Below are the distance to the site's neighbours and substitution energy of 10 point defects in crystals that contain chlorine, each calculated with SevenNet-0 using SevenNet 0.13.0.

| crystal | crystal structure | defect | mean distance to neighbours (Å) | substitution energy (eV) |
|---|---|---|---|---|
| Cs2SnCl6 | Fm-3m | Rb-doped, cell of 36 atoms | 3.761 | 0.19 |
| Li6ClF5 | P2/m | S-doped, cell of 24 atoms | 2.406 | 5.03 |
| Sr2NCl | R-3m | C-doped, +1% biaxial strain in the (0001) plane, cell of 28 atoms | 2.692 | 3.05 |
| LiAgCl2 | C2/m | Na-doped, cell of 32 atoms | 2.790 | −0.07 |
| Sc2PCl3 | P4/mmm | Pb-doped, cell of 24 atoms | 2.754 | 4.24 |
| CsCl | rock salt | Rb-doped, cell of 32 atoms | 3.365 | −0.01 |
| Li3ClO | Pm-3m | N-doped, cell of 40 atoms | 2.035 | 5.35 |
| BaMgCl2F2 | Cm | Se-doped, cell of 24 atoms | 2.609 | 2.58 |
| Li2BrCl | P4/mmm | Ca-doped, cell of 32 atoms | 2.769 | −1.37 |
| LaCl3 | P6_3/m | Se-doped, cell of 24 atoms | 3.357 | 2.39 |

N-doped Li3ClO has the highest substitution energy here (5.35 eV), while Ca-doped Li2BrCl has the lowest (−1.37 eV). I see a tendency for a higher substitution energy to go with a smaller distance to the site's neighbours. It is not without exceptions. Compare Rb-doped Cs2SnCl6 with Ca-doped Li2BrCl: Rb-doped Cs2SnCl6 has the higher substitution energy (0.19 eV versus −1.37 eV), but a distance to the site's neighbours (3.761 Å) that is larger than that of Ca-doped Li2BrCl (2.769 Å).